The defect formation energy and outward shift of the neighbours given here for 6 point defects in crystals that contain lithium come from AM05 calculations in SIESTA.

| crystal | crystal structure | defect | defect formation energy (eV) | mean outward shift of neighbours (Å) |
|---|---|---|---|---|
| Li6SbAs | R-3m | As vacancy, cell of 31 atoms | 3.8 | −0.02 |
| LiHg | CsCl type | Li-on-Hg antisite, cell of 32 atoms | 1.9 | 0.04 |
| Li4In2CdPd | R3m | Cd-on-Li antisite (site 2 of 4), cell of 32 atoms | 0.1 | 0.02 |
| Li6BrClO2 | P4/mmm | Li vacancy (2-fold site), cell of 29 atoms | 3.9 | 0.12 |
| LiAl | I4_1/amd | Al vacancy, −0.75% biaxial strain in the (001) plane, cell of 31 atoms | 0.9 | −0.18 |
| LiMgSb | half-Heusler | Mg-on-Li antisite, cell of 48 atoms | 0.5 | 0.15 |

Across these crystals, outward shift of the neighbours and defect formation energy vary without a clear connection.

All defects are neutral. Their energies are for atoms exchanged with the pure elements.